**Crystals of space group P4mm, calculated volume per atom, effective hole mass, density and effective electron mass**

Below are volume per atom, effective hole mass, density and effective electron mass of 9 crystals of space group P4mm. We calculated them with VASP at the r2SCAN level.

```
crystal     volume per atom (Å³)  hole mass (mₑ)  density (g/cm³)  electron mass (mₑ)
ZrHfPb2O6                   14.4             0.6             9.00                0.33
Ti2SnPb3O9                  13.0             0.6             8.34                0.84
SrTaNO2                     13.5             0.5             7.71                0.51
Sc2AlInN4                   11.1             0.6             5.37                0.31
BaCd2AsP                    30.1             0.4             5.17                0.24
ZrHfGe2O6                   13.8             0.7             6.15                0.52
SrCaTi2O6                   11.8             1.3             4.51                0.62
ZrHfSn2O6                   14.2             0.5             7.03                0.33
ZnSn2Pb3S6                  25.0             0.2             6.18                0.33
```

Of all entries, SrCaTi2O6 has the largest effective hole mass, 1.3 mₑ. ZnSn2Pb3S6 has the smallest one, 0.2 mₑ. Crystals with a larger volume per atom mostly have a smaller effective hole mass. The tendency does not hold for ZrHfPb2O6 compared with SrTaNO2. ZrHfPb2O6 has the larger volume per atom, 14.4 Å³ against 13.5 Å³. Its effective hole mass of 0.6 mₑ is still larger than the 0.5 mₑ of SrTaNO2. The comparison of ZrHfGe2O6 with Ti2SnPb3O9 gives one more exception. Here ZrHfGe2O6 has the larger volume per atom of the two, at 13.8 Å³ compared with 13.0 Å³. But ZrHfGe2O6 has a larger effective hole mass, at 0.7 mₑ compared with 0.6 mₑ for Ti2SnPb3O9. 6 crystals in the table contain oxygen. Their mean effective hole mass is 0.7 mₑ, compared with 0.4 mₑ for the remaining ones. One element moves down its group in ZrHfGe2O6 0.7 mₑ, ZrHfSn2O6 0.5 mₑ, ZrHfPb2O6 0.6 mₑ. The effective hole mass does not follow this in a single direction.